### Table of calculated transverse speed of sound and volume per atom for crystals that contain gallium

For 14 crystals that contain gallium, the transverse speed of sound and volume per atom were calculated with PET-OMAD-S. The calculations were performed with UPET, and the results are collected in the table.

<table>
<tr><th>crystal</th><th>structure</th><th>transverse speed of sound (km/s)</th><th>volume per atom (Å³)</th></tr>
<tr><td>GaInHgTe4</td><td>I-4</td><td>1.506</td><td>32.432</td></tr>
<tr><td>HfGaHg</td><td>P-6m2</td><td>1.749</td><td>18.574</td></tr>
<tr><td>Ga2CdSnSb4</td><td>Cm</td><td>1.906</td><td>31.292</td></tr>
<tr><td>GaInSbAs</td><td>Pmm2</td><td>2.099</td><td>28.360</td></tr>
<tr><td>AlGa2InSb3As</td><td>Cm</td><td>2.210</td><td>28.636</td></tr>
<tr><td>ZrHf3Ga2</td><td>Fmm2</td><td>2.258</td><td>19.274</td></tr>
<tr><td>AlGa2InSb2As2</td><td>Cm</td><td>2.329</td><td>27.045</td></tr>
<tr><td>GaRh</td><td>CsCl type</td><td>2.408</td><td>13.335</td></tr>
<tr><td>AlGa4In3As8</td><td>Pm</td><td>2.421</td><td>24.721</td></tr>
<tr><td>Ga3SbAsP</td><td>Cm</td><td>2.701</td><td>23.477</td></tr>
<tr><td>AlGa2As3</td><td>P3m1</td><td>2.789</td><td>22.789</td></tr>
<tr><td>VGaFe2</td><td>Heusler</td><td>3.710</td><td>11.242</td></tr>
<tr><td>Y2Sc2GaN5</td><td>R3m</td><td>4.061</td><td>12.016</td></tr>
<tr><td>AlGa3O6</td><td>R3</td><td>4.232</td><td>9.423</td></tr>
</table>

Where the transverse speed of sound is higher, the volume per atom is mostly smaller. This trend is not followed by AlGa2InSb2As2 and HfGaHg. For AlGa2InSb2As2, the transverse speed of sound is 2.329 km/s and the volume per atom is 27.045 Å³, while for HfGaHg they are 1.749 km/s and 18.574 Å³. Thus the transverse speed of sound of AlGa2InSb2As2 is higher, but its volume per atom is larger. A further exception is found for AlGa4In3As8 and ZrHf3Ga2: AlGa4In3As8 has the higher transverse speed of sound of the two (2.421 km/s against 2.258 km/s), yet its volume per atom (24.721 Å³) is larger than that of ZrHf3Ga2 (19.274 Å³). The mean volume per atom amounts to 28.239 Å³ for the 5 crystals that contain indium and to 17.936 Å³ for all other crystals in the table. GaRh and AlGa4In3As8 have nearly the same transverse speed of sound (2.408 km/s and 2.421 km/s), but their volumes per atom differ clearly (13.335 Å³ and 24.721 Å³). The largest volume per atom in the table is found for GaInHgTe4, at 32.432 Å³, and the smallest for AlGa3O6, at 9.423 Å³.